## Table of density of states near the Fermi level, change in volume per atom and distance to the site's neighbours for point defects in crystals that contain gold

Listed are 11 point defects in crystals that contain gold with their density of states near the Fermi level, change in volume per atom and distance to the site's neighbours, as calculated in VASP 6.6.1 with r2SCAN.

```
crystal,crystal structure,defect,DOS within 0.4 eV of the Fermi level (states/eV per atom),change in volume (%),mean distance to neighbours (Å)
MgAu,CsCl type,"Cu-doped, cell of 32 atoms",0.3,-0.7,2.81
AgAuPd4Sn4,Pm,12.5% Sb,0.3,0.5,2.92
YAuSn,P6_3mc,16.7% Cd,0.3,1.0,3.00
InAu3,Pmmn,25% Sn,0.3,0.6,2.99
LiAuSn2,P-3m1,"In-doped, cell of 36 atoms",0.3,1.8,3.01
RbIn6Au4,P-6m2,25% Cu,0.3,-3.0,2.84
Au5Sn,R32,"Rh-doped, cell of 24 atoms",0.4,-2.1,2.89
Au,fcc,"Nb-doped, cell of 27 atoms",0.5,0.2,2.89
AuPt3,Cu3Au type,"Fe-doped, cell of 32 atoms",0.9,-0.9,2.76
Au3Pt4,R-3m,25% Pd,1.0,-0.2,2.82
Ti3Au,Pm-3n,12.5% Ag,1.0,0.2,2.86
```

In most pairs of crystals, the one with the larger distance to the site's neighbours also had the larger change in volume per atom. Against this tendency, Rh-doped Au5Sn had a larger distance to the site's neighbours than Au3Pt4 with 25% Pd (2.89 Å and 2.82 Å) but a smaller change in volume per atom (-2.1 % and -0.2 %). The largest distance to the site's neighbours was found for In-doped LiAuSn2, at 3.01 Å. The smallest distance to the site's neighbours was that of Fe-doped AuPt3, at 2.76 Å.